### Table of density, volume per atom and effective electron mass for crystals that contain titanium

I have now computed density, volume per atom and effective electron mass for 11 crystals that contain titanium with PBEsol, running VASP 6.6.1, and the results are collected in the following table.

```
crystal              density (g/cm³)  volume per atom (Å³)  electron mass (mₑ)
Ti4PdPt3Sn4 (P-43m)             9.70                  19.4                 1.3
ZrTiPb2O6 (Amm2)                7.93                  13.6                 0.8
Ba2TiPbO6 (P4/mmm)              7.36                  14.1                 0.3
TiZn2PbO6 (R3)                  7.13                  11.2                 0.4
BaTi2PbO6 (Pmc2_1)              7.08                  12.6                 0.8
Sr2HfTiO6 (C2/m)                6.55                  12.6                 0.7
Sr3Ti2SnO9 (P4/mmm)             5.56                  12.4                 0.6
Sr3ZrTiO7 (I4mm)                5.14                  13.8                 0.7
ZrTiS4 (I-4)                    2.82                  26.2                 1.1
TiSi2GeO8 (P3m1)                2.15                  19.6                 4.2
TiSiO4 (P6_3)                   1.88                  20.6                 2.8
```

As far as I can see, the effective electron mass tends to follow the volume per atom: where the volume per atom is larger, the effective electron mass is usually larger too. I note an exception in Ba2TiPbO6 compared with BaTi2PbO6: its volume per atom is larger (14.1 Å³ versus 12.6 Å³), while its effective electron mass is smaller (0.3 mₑ versus 0.8 mₑ).

I should add that these calculations say nothing about whether every one of these crystals can be made. Some exist only on paper.